Computed ionisation energy, minimum direct gap and electron affinity for films that contain calcium

Below are 6 films that contain calcium with their ionisation energy, minimum direct gap and electron affinity. We computed them with PBEsol, using GPAW. The relaxed structures come from PBE.

| crystal | crystal structure | film | ionisation energy (eV) | minimum direct gap (eV) | electron affinity (eV) |
|---|---|---|---|---|---|
| CaHF(110) | half-Heusler | 9.7 Å | 4.8 | 4.35 | 0.767 |
| CaV2O6(010) | C2/m | 7.3 Å | 7.2 | 2.81 | 4.410 |
| CaMgH4(100) | P2_1/m | 11.5 Å | 5.7 | 2.79 | 3.291 |
| CaBe2CS(11-20) | P3m1 | 5.1 Å | 3.4 | 1.34 | 2.153 |
| CaHfTeO2(100) | I4mm | 7.6 Å | 3.0 | 1.27 | 1.991 |
| SrCaCu2Sb2(11-20) | P-3m1 | 4.5 Å | 4.0 | 1.08 | 2.931 |

Crystals with a higher ionisation energy mostly have a larger minimum direct gap as well. Not all crystals follow this. CaV2O6(010) has a higher ionisation energy than CaHF(110), 7.2 eV against 4.8 eV. Its minimum direct gap, 2.81 eV, is still smaller than the 4.35 eV of CaHF(110). Across the table, the ionisation energy ranges from 3.0 eV for CaHfTeO2(100) to 7.2 eV for CaV2O6(010).